Listed below are distance to the site's neighbours and change in volume per atom for 6 point defects in crystals that contain phosphorus. None of the values is measured, since all come from GFN1-xTB calculations in tblite 0.8.0.

| crystal | crystal structure | defect | mean distance to neighbours (Å) | change in volume (%) |
|---|---|---|---|---|
| Ga2AsP | C2 | C-doped, cell of 36 atoms | 2.149 | -3.3 |
| B3AsP2 | Pmm2 | Be-doped, cell of 24 atoms | 2.072 | 1.4 |
| Al2AsP | P3m1 | Sn-doped, cell of 32 atoms | 2.545 | 2.0 |
| Al4Ga2AsP5 | Cm | Pb-doped, cell of 36 atoms | 2.736 | 2.6 |
| AlP | wurtzite | 6.25% Te | 2.660 | 3.4 |
| In3AsP2 | P3m1 | 25% Se | 2.705 | 3.6 |

- At 2.736 Å, the distance to the site's neighbours of Pb-doped Al4Ga2AsP5 is the largest in the set. At 2.072 Å, that of Be-doped B3AsP2 is the smallest.
- Crystals with a larger distance to the site's neighbours tend to have a larger change in volume per atom.
- C-doped Ga2AsP runs against this tendency when compared with Be-doped B3AsP2. Its distance to the site's neighbours is larger, with 2.149 Å as opposed to 2.072 Å. Its change in volume per atom, however, is smaller, with -3.3 % as opposed to 1.4 %.
- The 3 crystals that contain aluminium have a mean distance to the site's neighbours of 2.647 Å. The remaining crystals average 2.309 Å.